For 11 point defects in crystals that contain titanium we calculated the maximum atomic spin moment and gap between filled and empty levels with PBE in VASP 6.6.1, and the table collects the results.

```
crystal     crystal structure                                               defect  max. spin moment of an atom (μB)  gap between filled and empty levels (eV)
TiGeSn2Se8                P-4                           In-doped, cell of 24 atoms                              0.08                                      0.00
TiSiC2                   P3m1                            P-doped, cell of 48 atoms                              0.13                                      0.00
Zr2HfTiO8                  Pm                           Bi-doped, cell of 48 atoms                              0.15                                      0.00
Li4TiO4                  Cmcm                           Sb-doped, cell of 36 atoms                              0.20                                      0.37
TiSiN2O                    Cc  N vacancy (next to 2 Si and 1 Ti), cell of 29 atoms                              0.39                                      0.36
BaSrTi2O6                Imm2                         Ti vacancy, cell of 29 atoms                              0.39                                      0.00
BaTiO3                   Amm2                     F interstitial, cell of 31 atoms                              0.41                                      1.11
ZrHfTi2O8                  Pm                            N-doped, cell of 24 atoms                              0.52                                      0.55
TiGeO4                   Cmmm                            V-doped, cell of 24 atoms                              0.84                                      0.22
TiSiO4                 I4_1md                                              16.7% V                              0.98                                      0.68
Zr2TiSiO8               I-4m2                            V-doped, cell of 36 atoms                              0.99                                      0.44
```

The gap between filled and empty levels and the maximum atomic spin moment mostly go up together here. Where the gap between filled and empty levels is larger, the maximum atomic spin moment is usually larger too. The F interstitial in BaTiO3 and V-doped Zr2TiSiO8 go against the trend. The F interstitial in BaTiO3 has the larger gap between filled and empty levels of the two (1.11 eV versus 0.44 eV), but its maximum atomic spin moment of 0.41 μB is smaller than the 0.99 μB we get for V-doped Zr2TiSiO8.